Minimum direct gaps of crystals that contain aluminium

VASP calculations with mBJ give the minimum direct gaps of the 19 crystals that contain aluminium listed here. Geometries come from an earlier relaxation with PBEsol. Mean atomic masses derive from the chemical formulas, not from the calculations.

| crystal | structure | minimum direct gap (eV) | mean atomic mass (u) |
|---|---|---|---|
| AlInAs2 | P-4m2 | 1.6 | 73 |
| TaAlPb2O6 | P4/mmm | 2.4 | 72 |
| Al4Ga2Sb3As3 | Cm | 1.1 | 70 |
| Ga3AlAs4 | P-43m | 1.7 | 67 |
| Al3InAs3P | Pm | 1.9 | 56 |
| AlGa2P3 | I-4m2 | 2.6 | 43 |
| InAlN2 | Cm | 2.1 | 42 |
| AlGaIn2O6 | Cm | 4.3 | 42 |
| GaAlP2 | Cm | 2.4 | 40 |
| GaAlP2 | P-4m2 | 2.5 | 40 |
| LaYAl2O6 | I-42m | 5.0 | 38 |
| ScAlCu2O4 | C2/m | 2.2 | 33 |
| ZnAlGaO4 | R3m | 3.6 | 32 |
| Sc3AlGaN5 | Cm | 2.3 | 30 |
| CaZrAl2O6 | R32 | 4.6 | 28 |
| ScAlFe2O6 | R3 | 2.5 | 28 |
| Sc2AlN3 | Immm | 2.5 | 26 |
| ScAlO3 | Cm | 5.7 | 24 |
| AlHO2 | Pmn2_1 | 7.9 | 15 |

Extremes of minimum direct gap: AlHO2 at 7.9 eV and Al4Ga2Sb3As3 at 1.1 eV. A higher mean atomic mass tends to go with a smaller minimum direct gap. An exception is AlGaIn2O6: its mean atomic mass is higher than that of Sc3AlGaN5 (42 u against 30 u), yet its minimum direct gap is larger (4.3 eV against 2.3 eV). Crystals that contain oxygen (9 in total) average 4.2 eV in minimum direct gap, the others 2.1 eV.